The numbers below are calculated, not measured: minimum direct gap and lattice parameter c for 7 crystals of space group I-42m that contain oxygen, obtained with r2SCAN+SOC in the unnamed code.

```
crystal	minimum direct gap (eV)	c (Å)
VCu3O4	0.54	8.9306
Na3VO4	4.50	9.4691
VAg3O4	1.09	9.8131
K3VO4	4.20	10.2705
Hf3TiO8	4.02	10.4076
ZrHf3O8	5.07	10.4200
Hf3SnO8	4.54	10.4905
```

The largest lattice parameter c in the table belongs to Hf3SnO8 (10.4905 Å). The smallest belongs to VCu3O4 (8.9306 Å). Looking down the columns, crystals with a larger lattice parameter c usually also show a larger minimum direct gap. Hf3TiO8 and Na3VO4 go against the trend. The lattice parameter c is larger for Hf3TiO8 (10.4076 Å versus 9.4691 Å), but the minimum direct gap of Hf3TiO8 (4.02 eV) is smaller than that of Na3VO4 (4.50 eV). The mean lattice parameter c is 9.6208 Å for the 4 crystals that contain vanadium and 10.4394 Å for all the others.